Values of electron affinity, minimum direct gap and ionisation energy were calculated for 9 films that contain strontium using HSE06 in the unnamed plane-wave code and are tabulated here. Geometries come from a prior relaxation with PBEsol.

| crystal | crystal structure | film | electron affinity (eV) | minimum direct gap (eV) | ionisation energy (eV) |
|---|---|---|---|---|---|
| SrO2(100) | – | 10 Å, O at the surface | 1.11 | 4.036 | 5.1 |
| Sr10N5Cl2F3(001) | – | 13 Å, Cl at the surface | 1.44 | 2.199 | 3.6 |
| Sr2ZrHfO6(100) | I4/m | 8.6 Å | 1.77 | 5.080 | 6.8 |
| Sr2SO3(100) | – | 10 Å, S at the surface | 2.70 | 3.249 | 6.0 |
| Sr2ZnAsP(100) | Cmc2_1 | 6.3 Å | 3.07 | 0.760 | 3.8 |
| Sr2SeO3(100) | – | 10 Å, Se at the surface | 3.07 | 2.655 | 5.7 |
| SrCaTi2O6(100) | I-42m | 8.1 Å | 3.12 | 4.042 | 7.2 |
| SrTiO3(100) | I4/mcm | 8.2 Å | 3.16 | 4.016 | 7.2 |
| SrCdSnH2(11-20) | P3m1 | 9.5 Å | 3.58 | 1.148 | 4.5 |

- As a rule, the ionisation energy rises as the minimum direct gap rises, although individual crystals deviate.
- SrO2(100) is an exception to this: its minimum direct gap is larger than that of Sr2SO3(100) (4.036 eV against 3.249 eV), yet its ionisation energy is lower (5.1 eV against 6.0 eV).
- Of the crystals listed, 6 contain oxygen. Their mean ionisation energy is 6.3 eV, while the others average 4.0 eV.